Below, 14 films that contain zirconium are listed together with their mean nearest-neighbour distance, surface energy and work function. All values were computed in VASP with LDA.

| crystal | crystal structure | film | mean nearest-neighbour distance (Å) | surface energy (J/m²) | work function (eV) |
|---|---|---|---|---|---|
| ZrN(110) | rock salt | 4.8 Å | 2.1977 | 3.179 | 3.44 |
| Zr2HfN3(10-10) | P-3m1 | 5.5 Å | 2.0633 | 3.118 | 4.02 |
| ZrHf3N4(100) | Imm2 | 7.8 Å | 2.1354 | 3.106 | 4.14 |
| ZrTiN2(11-20) | R-3m | 6.2 Å | 2.0257 | 3.095 | 3.24 |
| ZrMoCN(11-20) | P3m1 | 9.0 Å | 2.0964 | 2.933 | 4.00 |
| Zr6CN5(100) | C2/m | 9.7 Å | 2.1977 | 2.927 | 2.93 |
| ZrMo2N3(10-10) | P6_322 | 4.3 Å | 2.0521 | 2.705 | 3.52 |
| Zr2Au(001) | I4/mmm | 5.7 Å | 2.8835 | 2.430 | 4.06 |
| ZrHfNi2Sn2(11-20) | R3m | 8.5 Å | 2.5093 | 2.253 | 4.36 |
| ZrVSi2(100) | Pmn2_1 | 5.5 Å | 2.4384 | 2.154 | 4.18 |
| ZrTiSi4(010) | Pmmn | 7.2 Å | 2.4706 | 1.856 | 4.61 |
| ZrAs2(010) | Pnma | 5.5 Å | 2.6720 | 1.565 | 4.69 |
| ZrNiGe2(100) | Pmn2_1 | 7.9 Å | 2.4500 | 1.542 | 4.30 |
| Zr2HfS6(11-20) | P-3m1 | 4.7 Å | 2.4759 | 0.230 | 5.21 |

Among these crystals, ZrN(110) has the highest surface energy (3.179 J/m²) and Zr2HfS6(11-20) the lowest surface energy (0.230 J/m²). A larger work function is, for most entries, accompanied by a lower surface energy. One exception concerns Zr2HfN3(10-10) and Zr6CN5(100). The work function is larger for Zr2HfN3(10-10) (4.02 eV) than for Zr6CN5(100) (2.93 eV), whereas the surface energy is higher for Zr2HfN3(10-10) (3.118 J/m²) than for Zr6CN5(100) (2.927 J/m²).